Crystals that contain rubidium: density, effective hole mass and effective electron mass

This section reports calculated density, effective hole mass and effective electron mass for 14 crystals that contain rubidium. All values come from PBEsol calculations carried out in VASP.

```
crystal          structure  density (g/cm³)  hole mass (mₑ)  electron mass (mₑ)
Rb2SnPbCl6            P4/m              3.6           0.207               0.245
Rb2LuTlCl6          P4/mmm              3.7           0.224               0.838
CsRb3CuIrC4           P3m1              4.4           0.602               0.367
RbMgInP2             P-4m2              3.2           0.720               0.193
Rb2Pt3Se2S2           Cmmm              7.0           0.909               0.763
RbGaH4               I-4m2              2.7           0.922               0.375
Cs2RbAsBr6           Fm-3m              3.9           0.981               0.455
Rb2SnAs2              Ibam              4.1           1.020               0.158
CsRbY2Cd2N4           P222              4.6           1.108               0.278
Cs3RbLi2In2Br12        R3m              4.4           1.150               0.491
RbPbBr3               Pnma              5.1           1.391               0.571
Rb2LiInCl6          P4/mmm              3.1           1.681               0.602
Cs3RbO2              Pn-3m              5.0           1.972               0.332
Rb4HCl3             I4/mmm              2.8           2.422               0.809
```

At 2.422 mₑ, the effective hole mass of Rb4HCl3 exceeds that of every other entry, and at 0.207 mₑ, the effective hole mass of Rb2SnPbCl6 is below all the rest. There is no evident trend linking the effective hole mass to the effective electron mass across these entries.